This table contains calculated mean nearest-neighbour distance and formation energy for 13 crystals of space group Pmm2 that contain selenium. Method: rev-vdW-DF2. Program: VASP. Unlike the other quantities, the mean atomic mass requires no calculation beyond the formula.

```
crystal     mean nearest-neighbour distance (Å)  mean atomic mass (u)  formation energy (eV/atom)
ReMoSeS3                                  2.423                    76                      -0.643
MnCuTeSe                                  2.485                    81                      -0.152
Ge4TeSeS2                                 2.504                    70                      -0.205
Zn4Se3S                                   2.513                    66                      -0.401
WMo3Se8                                   2.541                    92                      -0.651
NbW3Se8                                   2.553                   106                      -0.626
TaW2MoSe8                                 2.555                   106                      -0.642
Mo3SnSe8                                  2.567                    87                      -0.410
ZrWMo2Se8                                 2.567                    92                      -0.722
TaNbWMoSe8                                2.570                    99                      -0.719
TaNb2MoSe8                                2.585                    91                      -0.798
Sn4TeSeS2                                 2.712                    93                      -0.432
Pb4TeSeS2                                 2.830                   137                      -0.488
```

Crystals with a higher mean atomic mass tend to have a larger mean nearest-neighbour distance. The tendency does not hold in every case. Compare NbW3Se8 and TaNb2MoSe8: the former has the higher mean atomic mass (106 u against 91 u), but its mean nearest-neighbour distance is smaller (2.553 Å against 2.585 Å). Likewise, WMo3Se8 has a higher mean atomic mass than Mo3SnSe8 (92 u and 87 u), but a smaller mean nearest-neighbour distance (2.541 Å and 2.567 Å).